**Ionisation energy and band gap in a set of films with (010) faces**

Listed here are 18 films with (010) faces together with their ionisation energy and band gap. The values come from PBE calculations run in CP2K 2026.2. Structural relaxation was done beforehand, with PBEsol.

```
crystal	crystal structure	film	ionisation energy (eV)	band gap (eV)
LuTaO4(010)	P2/c	5.4 Å	7.8	4.70
GeSnO4(010)	Cmmm	13.1 Å	7.6	0.87
HfTiO4(010)	Pc	14.2 Å	7.5	2.67
HfSnO4(010)	Cmmm	13.7 Å	7.4	1.66
V2CdO6(010)	C2/m	5.3 Å	7.0	2.14
GaBSO2(010)	Ima2	18.0 Å	6.2	1.17
Ag2GeS3(010)	Cmc2_1	10.4 Å	5.6	0.96
Al4AsP3(010)	Cm	9.8 Å	5.6	0.93
MgZnCdO3(010)	Cm	5.0 Å	5.5	1.49
Cd4Te2SeS(010)	Cm	6.6 Å	5.4	1.56
AlAuAsBr(010)	Cc	9.1 Å	5.3	1.73
Ga2AsN(010)	Cm	10.7 Å	5.2	1.33
CuAgSnSe3(010)	Cm	6.2 Å	5.0	0.21
Si3Sn(010)	Fmm2	4.8 Å, H-capped	5.0	1.13
Ge4Sn2Te3Se3(010)	Cm	6.3 Å	4.6	0.51
Si4GeC(010)	Imm2	3.6 Å	4.6	0.31
ScIn2Cu3O6(010)	C2/m	14.8 Å	4.3	0.61
YSc3InN5(010)	Imm2	9.2 Å	3.8	0.79
```

The band gap ranges from 0.21 eV for CuAgSnSe3(010) to 4.70 eV for LuTaO4(010). In most cases, a crystal whose band gap is larger also has a higher ionisation energy. One exception is AlAuAsBr(010). Its band gap of 1.73 eV is larger than the 0.87 eV of GeSnO4(010), but its ionisation energy, 5.3 eV, is lower than that of GeSnO4(010), 7.6 eV. Taking only the 8 crystals that contain oxygen, the band gap averages 1.91 eV. The remaining crystals average 0.95 eV.